# Crystals of space group P-6m2, computed formation energy and minimum optical phonon frequency

Calculated values of formation energy and minimum optical phonon frequency for 10 crystals of space group P-6m2 follow. Method: PBE+D3(BJ). Program: unnamed code.

| crystal | formation energy (eV/atom) | min. optical phonon at Γ (cm⁻¹) |
|---|---|---|
| TiWO4 | -2.181 | -230 |
| TiMoS4 | -1.135 | 32 |
| LiBiO2 | -1.410 | -40 |
| W2Se3S | -0.653 | 18 |
| GaTlSeS | -0.353 | 18 |
| ZrW3Se8 | -0.664 | 16 |
| Mo2Se3S | -0.757 | 21 |
| MoSnS4 | -0.529 | 35 |
| MoSn3S8 | -0.372 | -68 |
| NbReS4 | -0.813 | 31 |

Range of the minimum optical phonon frequency: from -230 cm⁻¹ for TiWO4 to 35 cm⁻¹ for MoSnS4. The minimum optical phonon frequency and the formation energy show no consistent connection here. Mean minimum optical phonon frequency: 12 cm⁻¹ for the 7 crystals that contain sulfur, -85 cm⁻¹ for the rest. Negative entries in the phonon table denote imaginary frequencies. A structure with such a mode is not stable in this form.